# Table of maximum atomic spin moment, density of states near the Fermi level and degree of spin polarisation near the Fermi level for crystals of three elements

Listed here are maximum atomic spin moment, density of states near the Fermi level and degree of spin polarisation near the Fermi level for 12 crystals of three elements. The values were obtained from calculations with WC in FLEUR. Structural relaxation had been carried out separately, with PBE, prior to these calculations. The mean atomic mass is not a calculated result. It follows directly from the chemical formula.

| crystal | max. spin moment of an atom (μB) | mean atomic mass (u) | DOS within 0.2 eV of the Fermi level (states/eV per atom) | degree of spin polarisation (%) |
|---|---|---|---|---|
| Sr2SmIn (Heusler) | 5.942 | 110.11 | 3.437 | 83 |
| LaFeTe3 (cubic perovskite) | 2.394 | 115.51 | 1.425 | 65 |
| NiCuIr (Fmm2) | 0.520 | 104.82 | 1.329 | 22 |
| Co2PdPt (Pmmm) | 1.937 | 104.84 | 1.226 | 70 |
| Fe4Ni2Pt (R-3m) | 2.795 | 76.55 | 1.102 | 71 |
| GaCoW2 (Heusler) | 1.097 | 124.08 | 0.934 | 48 |
| CoRe2Si (F-43m) | 1.420 | 114.86 | 0.675 | 18 |
| MnGa2Mo (P2_1/m) | 2.535 | 72.58 | 0.596 | 8 |
| TaCrC2 (P4/mmm) | 2.046 | 64.24 | 0.568 | 45 |
| MnCrS2 (P4/mmm) | 4.070 | 42.76 | 0.533 | 29 |
| Zr2FeB2 (P4/mbm) | 0.445 | 51.98 | 0.376 | 1 |
| NbCrO4 (Cmmm) | 2.512 | 34.82 | 0.171 | 91 |

The highest density of states near the Fermi level in the table is found for Sr2SmIn (3.437 states/eV per atom), the lowest for NbCrO4 (0.171 states/eV per atom). In general, the mean atomic mass is higher where the density of states near the Fermi level is higher. One exception is given by Sr2SmIn and GaCoW2, with values of density of states near the Fermi level of 3.437 states/eV per atom and 0.934 states/eV per atom and values of mean atomic mass of 110.11 u and 124.08 u. Here the crystal with the higher density of states near the Fermi level, Sr2SmIn, has the lower mean atomic mass.